Using LDA as implemented in SIESTA 5.4.2, we computed the band gap, density and lattice parameter a of 15 crystals of space group P6_3/mmc that contain sulfur, and the table shows them side by side. Mean atomic masses are fixed by the formula alone and are not outputs of the calculations.

\begin{tabular}{lrrrr}
\hline
crystal & band gap (eV) & mean atomic mass (u) & density (g/cm³) & a (Å) \\
\hline
MoS2 & 0.67 & 53.36 & 5.233 & 3.13 \\
Ti2CS & 0.00 & 34.95 & 4.875 & 3.15 \\
SiS2 & 0.00 & 30.74 & 3.013 & 3.20 \\
TiS2 & 0.00 & 37.33 & 3.496 & 3.28 \\
ZrS2 & 0.00 & 51.78 & 4.152 & 3.51 \\
InTlS2 & 0.00 & 95.83 & 6.937 & 3.82 \\
InS & 0.72 & 73.44 & 4.837 & 3.84 \\
Li2S & 2.75 & 15.31 & 1.689 & 3.85 \\
ZnS & 1.14 & 48.72 & 3.901 & 3.85 \\
LiS & 0.82 & 19.50 & 2.108 & 3.91 \\
ScInS3 & 0.80 & 51.19 & 3.847 & 4.08 \\
NbS & 0.00 & 62.48 & 5.710 & 4.12 \\
NaAuS & 0.00 & 84.01 & 7.160 & 4.20 \\
NaLiS2 & 1.08 & 23.51 & 2.184 & 4.23 \\
NaS & 1.11 & 27.52 & 2.229 & 4.39 \\
\hline
\end{tabular}

As a rule, though not without exceptions, the band gap is smaller where the density is higher. InS and SiS2 do not fit the pattern. The density of InS, 4.837 g/cm³, is higher than that of SiS2, 3.013 g/cm³, but its band gap is larger: 0.72 eV versus 0.00 eV. Comparing MoS2 with TiS2 gives one more exception. The higher density belongs to MoS2, at 5.233 g/cm³ against 3.496 g/cm³, but its band gap of 0.67 eV is still larger than the 0.00 eV of TiS2. Those that contain lithium, 3 in all, reach a mean band gap of 1.55 eV, while the remaining crystals average 0.37 eV.